Survey of mean nearest-neighbour distance and band gap across crystals of space group Cmce

The mean nearest-neighbour distance and band gap tabulated here were calculated for 9 crystals of space group Cmce. The calculations used r2SCAN and were run in the unnamed code. Of the quantities tabulated, only the mean atomic mass is obtained from the formula rather than calculated.

```
crystal      mean atomic mass (u)  mean nearest-neighbour distance (Å)  band gap (eV)
Ba4Ti2PtO10                    59                               2.1183          2.430
In                            115                               2.8594          0.000
BeInN                          46                               1.8840          0.000
LaSO                           62                               2.2931          1.829
Ga                             70                               2.4871          0.000
LaSb2                         127                               3.0479          0.000
Sr2SnO4                        51                               2.1546          3.671
Ba4P2O                         90                               2.8797          1.279
Ca2PN3                         26                               1.9028          3.091
```

The mean atomic mass and the mean nearest-neighbour distance broadly rise together: entries whose mean atomic mass is higher mostly have a mean nearest-neighbour distance that is larger too. An exception is Ba4Ti2PtO10 compared with Sr2SnO4: although the mean atomic mass of Ba4Ti2PtO10 is higher (59 u against 51 u), its mean nearest-neighbour distance is smaller (2.1183 Å against 2.1546 Å). In terms of mean nearest-neighbour distance, LaSb2 (3.0479 Å) and BeInN (1.8840 Å) mark the two ends of the range.